Calculated values of the surface energy and work function follow for 19 films that contain iridium. The method is PBE, and the program is Quantum ESPRESSO 7.5.

```
crystal,crystal structure,film,surface energy (J/m²),work function (eV)
LaIrSi3(100),I4mm,4.3 Å,1.299,4.115
IrSn4(110),Ccce,8.5 Å,0.698,4.184
Co4Ir(001),C2/m,5.4 Å,2.648,4.405
Ni3Ir(11-20),R-3m,6.5 Å,2.271,4.575
Al3Ir(11-20),P6_3/mmc,4.3 Å,1.338,4.576
Al6Co2CuIr3(10-10),P-3m1,7.3 Å,2.005,4.579
CoIrSi2(001),P2_1,9.2 Å,1.509,4.648
Co2NiIr(100),P2_1/m,10.3 Å,2.517,4.670
GaIr2Pb(11-20),P-6m2,7.9 Å,1.166,4.765
NiIrSi2(100),Pmn2_1,5.2 Å,1.908,4.795
PdIr2(100),I4/mmm,6.9 Å,2.463,4.823
GaIr(110),CsCl type,10.8 Å,1.084,4.933
Ir2P(111),antifluorite,12.9 Å,1.861,4.958
NiCuIrRu(110),Pmm2,4.4 Å,2.010,5.004
Ni2CuIr(110),Pmmm,6.4 Å,1.867,5.126
IrSi(100),Pnma,5.6 Å,2.475,5.158
Pt3Ir(110),P4/mmm,7.9 Å,2.037,5.578
IrSnO4(100),Cmmm,13.3 Å,1.383,6.395
PtIrO4(100),P-42_1m,9.1 Å,1.391,6.640
```

The work function does not follow the surface energy in any evident way in this table. In the table, PtIrO4(100) has the largest work function, at 6.640 eV, and LaIrSi3(100) has the smallest work function, at 4.115 eV.